### Exercise: comparing work function and density of states near the Fermi level across sheets that contain sulfur

The table below lists the work function and density of states near the Fermi level of 11 sheets that contain sulfur, all calculated with PBE+D3(BJ) in VASP.

```
crystal                             form  work function (eV)  DOS within 0.2 eV of the Fermi level (states/eV per atom)
Cr2SeS2           turned 180°, S over Cr               5.014                                                      0.670
Ti4Te6SeS                   single layer               4.850                                                      0.458
Hf2VS6                          2 layers               5.891                                                      0.455
NbMo2S6                     single layer               5.936                                                      0.453
VS2         turned 180°, S over a hollow               5.973                                                      0.411
TaSnS4                          3 layers               5.527                                                      0.402
VSn2S6                      single layer               5.983                                                      0.359
Zr4Te6SeS                   single layer               4.877                                                      0.243
Hf4Te6SeS                   single layer               4.734                                                      0.203
Hf2Te3S3                        2 layers               4.791                                                      0.188
Ti2Sn2SeS7                  single layer               6.079                                                      0.158
```

- The work function ranges from 4.734 eV for Hf4Te6SeS up to 6.079 eV for Ti2Sn2SeS7.
- If we sort the crystals by work function, the density of states near the Fermi level goes up and down without a clear pattern.
- Averaged over the 4 crystals that contain tellurium, the work function is 4.813 eV, against 5.772 eV for the remaining crystals.
- Compare Ti4Te6SeS with Zr4Te6SeS. Their work functions are almost equal, 4.850 eV and 4.877 eV, while their densities of states near the Fermi level differ clearly: 0.458 states/eV per atom against 0.243 states/eV per atom.